### Films with (11-20) faces compared by density of states near the Fermi level and work function

What follows is a table of 16 films with (11-20) faces, each given with its density of states near the Fermi level and work function. None of these figures was measured: they come from calculations with PBEsol, carried out in GPAW.

```
crystal            crystal structure                    film  DOS within 0.2 eV of the Fermi level (states/eV per atom)  work function (eV)
PtRh(11-20)                     R-3m                   8.2 Å                                                       1.78                5.15
IrRu(11-20)                  WC type                   5.4 Å                                                       1.60                4.85
BaPtSb(11-20)                  P-6m2                   4.5 Å                                                       0.91                3.57
Ti2AlC(11-20)               P6_3/mmc                   4.6 Å                                                       0.84                3.77
MnNiTe2(11-20)                  R-3m                   7.6 Å                                                       0.70                4.58
HfTaSi2(11-20)                  R-3m                   5.5 Å                                                       0.69                4.43
SrMn2P2(11-20)                 P-3m1                   7.5 Å                                                       0.68                3.33
VWCN(11-20)                      R3m                   4.5 Å                                                       0.56                4.65
ZrNbN2(11-20)                  P-6m2                   6.1 Å                                                       0.54                3.80
InAu2SnBi2(11-20)                R3m                   9.4 Å                                                       0.52                4.31
YAl2Ge2(11-20)                 P-3m1                   4.2 Å                                                       0.47                3.95
HfN(11-20)                  wurtzite                   5.2 Å                                                       0.43                3.09
VSiC2(11-20)                     R3m                   6.2 Å                                                       0.34                4.57
Mn2Al3B10(11-20)                   –  8 Å, Mn at the surface                                                       0.33                5.58
Si3C(11-20)                      R3m                  10.0 Å                                                       0.31                4.75
CaSi2(11-20)               CdI2 type                  15.5 Å                                                       0.26                3.97
```

Knowing the work function of one of these crystals says little about its density of states near the Fermi level. The highest density of states near the Fermi level in the table belongs to PtRh(11-20) (1.78 states/eV per atom), the lowest to CaSi2(11-20) (0.26 states/eV per atom).